The net spin moment per atom and density of states near the Fermi level of films with (10-10) faces

This table gives the net spin moment per atom and density of states near the Fermi level of 12 films with (10-10) faces. The figures were calculated, using PBEsol within GPAW.

\begin{tabular}{lrrrr}
\hline
crystal & crystal structure & film & net moment per atom (μB) & DOS within 0.2 eV of the Fermi level (states/eV per atom) \\
\hline
CoRh(10-10) & R-3m & 4.5 Å & 1.24 & 1.55 \\
CoPd(10-10) & NiAs type & 4.6 Å & 1.14 & 1.40 \\
CoNi(10-10) & R-3m & 3.5 Å & 1.30 & 1.35 \\
FeNi(10-10) & R-3m & 4.3 Å & 1.76 & 1.11 \\
Co2Cu(10-10) & P-3m1 & 6.4 Å & 1.15 & 1.07 \\
AlCo(10-10) & R-3m & 6.2 Å & 0.32 & 0.99 \\
Fe5Ge3Pb2(10-10) & – & 7 Å, Pb at the surface & 0.86 & 0.92 \\
Mn2P(10-10) & P-62m & 5.2 Å & 1.59 & 0.84 \\
CoCu(10-10) & P-3m1 & 6.4 Å & 0.84 & 0.79 \\
TaV3C2(10-10) & – & 10 Å, Ta at the surface & 0.02 & 0.74 \\
Ta4V2C3(10-10) & – & 8 Å, V at the surface & 0.31 & 0.73 \\
MnInCu4(10-10) & P6\_3mc & 4.2 Å & 0.68 & 0.54 \\
\hline
\end{tabular}

For the density of states near the Fermi level, the extremes are CoRh(10-10) (1.55 states/eV per atom) and MnInCu4(10-10) (0.54 states/eV per atom), the former being the highest and the latter the lowest. There is a tendency, rather than a strict rule, for a larger net spin moment per atom to accompany a higher density of states near the Fermi level. One case running against this is Mn2P(10-10), whose net spin moment per atom (1.59 μB) exceeds that of CoPd(10-10) (1.14 μB) while its density of states near the Fermi level (0.84 states/eV per atom) is lower than that of CoPd(10-10) (1.40 states/eV per atom). FeNi(10-10) also departs from the pattern when set against CoRh(10-10): its net spin moment per atom is larger (1.76 μB against 1.24 μB), yet its density of states near the Fermi level is lower (1.11 states/eV per atom against 1.55 states/eV per atom). The 6 crystals that contain cobalt have a mean density of states near the Fermi level of 1.19 states/eV per atom, the others a mean of 0.81 states/eV per atom.